**Data set of change in volume per atom and distance to the site's neighbours for point defects in crystals that contain scandium**

This data set lists the change in volume per atom and distance to the site's neighbours of 7 point defects in crystals that contain scandium, all calculated with PBE in CP2K 2026.2.

| crystal | crystal structure | defect | change in volume (%) | mean distance to neighbours (Å) |
|---|---|---|---|---|
| NaLiSc2Te4 | P4/mmm | 25% Br | -2.41 | 2.962 |
| Sc3Al2N5 | R-3m | 16.7% Hf | 0.34 | 2.212 |
| KScO2 | R-3m | 25% Hf | 0.42 | 2.126 |
| ScPO4 | I4_1/amd | As-doped, cell of 36 atoms | 1.93 | 1.708 |
| Sc3AlInN5 | I4mm | 20% C | 2.46 | 2.339 |
| ScAlCu2O4 | P2/m | 25% Cd | 3.89 | 2.163 |
| Sc3GaN4 | R-3m | 25% S | 13.44 | 2.579 |

The change in volume per atom ranges from -2.41 % for NaLiSc2Te4 with 25% Br to 13.44 % for Sc3GaN4 with 25% S. Knowing the change in volume per atom of a crystal in this set does not tell you much about its distance to the site's neighbours.